### Computed formation energy, transverse speed of sound and heat capacity at 300 K: crystals that contain caesium

Listed below are 6 crystals that contain caesium together with their formation energy, transverse speed of sound and heat capacity at 300 K. All values were calculated with PET-OMAD-S using UPET 0.3.1.

| crystal | structure | formation energy (eV/atom) | transverse speed of sound (km/s) | isobaric heat capacity at 300 K (J/(K·mol of atoms)) |
|---|---|---|---|---|
| CsRb3Br4 | Pm-3m | −1.848 | 1.37 | 26.25 |
| CsK3Br4 | Pm-3m | −1.826 | 1.51 | 26.23 |
| Cs3RbBr4 | Pm-3m | −1.873 | 1.26 | 26.17 |
| CsLaS2 | R-3m | −1.791 | 1.98 | 24.50 |
| CsLuS2 | R-3m | −1.718 | 1.89 | 24.16 |
| CsRb3Pd2C4 | Cm | 0.075 | 1.80 | 21.84 |

The formation energy of CsRb3Pd2C4, 0.075 eV/atom, is the highest value in the table. At the other end, −1.873 eV/atom is obtained for Cs3RbBr4. In general, the formation energy is lower where the heat capacity at 300 K is higher. CsRb3Br4 and Cs3RbBr4 go against this. Although the heat capacity at 300 K of CsRb3Br4 (26.25 J/(K·mol of atoms)) is higher than that of Cs3RbBr4 (26.17 J/(K·mol of atoms)), a higher formation energy is obtained for CsRb3Br4: −1.848 eV/atom against −1.873 eV/atom. Averaged over the 3 crystals that contain bromine, the formation energy is −1.849 eV/atom. For the remaining crystals, the average is −1.145 eV/atom.